Table of distance to the site's neighbours and change in volume per atom for point defects in crystals that contain nickel

We calculated the distance to the site's neighbours and change in volume per atom of 15 point defects in crystals that contain nickel with SevenNet-0, using SevenNet 0.13.0. The table collects the results.

| crystal | crystal structure | defect | mean distance to neighbours (Å) | change in volume (%) |
|---|---|---|---|---|
| YNi | Pnma | La-doped, cell of 32 atoms | 2.972 | 0.75 |
| Zr2Ni | I4/mcm | 12.5% Pt | 2.816 | 1.69 |
| Ni2CuAuSn4 | P2/m | Ga-doped, cell of 32 atoms | 2.777 | 2.19 |
| NiPd | R-3m | 12.5% Cd | 2.752 | 1.34 |
| InNi3 | Cu3Au type | Au-doped, cell of 32 atoms | 2.740 | 2.00 |
| FeCoNiPt | Pmmm | 12.5% Cu | 2.606 | 1.03 |
| DyNiSb | half-Heusler | 25% Hf | 2.560 | -2.58 |
| Mn2NiPdSb2 | R3m | 12.5% V, +2% biaxial strain in the (0001) plane | 2.558 | -0.40 |
| Al5Ni2 | I4/mmm | 20% Zn | 2.556 | -0.46 |
| CoNiSi4 | P4/mmm | Ag-doped, cell of 24 atoms | 2.552 | 3.89 |
| Ni2B | I4/mcm | Zn-doped, cell of 24 atoms | 2.511 | 1.30 |
| FeNi | C2 | 8.33% Co | 2.501 | -0.38 |
| ZrNi2 | cubic Laves | 6.25% Fe | 2.454 | 0.16 |
| YNi2B2C | I4/mmm | 25% Cu | 2.165 | 1.38 |
| Ni2SiO4 | spinel | Cl-doped, cell of 28 atoms | 2.115 | 4.93 |

Between the distance to the site's neighbours and the change in volume per atom there is no clear pattern here.